We calculated the bulk modulus, Debye temperature and Young's modulus of 8 crystals of space group P-6m2 with PET-MAD-S 1.6 in UPET 0.3.1, and the table summarizes the results.

| crystal | bulk modulus (GPa) | elastic Debye temperature (K) | Young's modulus (GPa) |
|---|---|---|---|
| Cs3Br2Cl | 12.5 | 114.05 | 14 |
| InAg2Sn | 60.5 | 123.46 | 26 |
| RbSr2AsI2 | 22.4 | 150.33 | 26 |
| BaAlPb | 36.0 | 203.66 | 59 |
| Ba2Na2CS | 34.4 | 211.19 | 37 |
| Al2AsP | 96.0 | 389.28 | 94 |
| TaRuWC | 279.7 | 398.12 | 315 |
| TaNbVN3 | 288.6 | 724.84 | 543 |

The Young's modulus and the Debye temperature tend to go together in this table: a higher Young's modulus usually comes with a higher Debye temperature. The trend does not hold for BaAlPb and Ba2Na2CS. The Young's modulus is 59 GPa for BaAlPb and 37 GPa for Ba2Na2CS, while the Debye temperature is 203.66 K and 211.19 K respectively, so the Debye temperature of BaAlPb is lower. The Young's modulus ranges from 14 GPa for Cs3Br2Cl to 543 GPa for TaNbVN3.

These results do not establish that every crystal listed can be made. Some exist only as computed structures.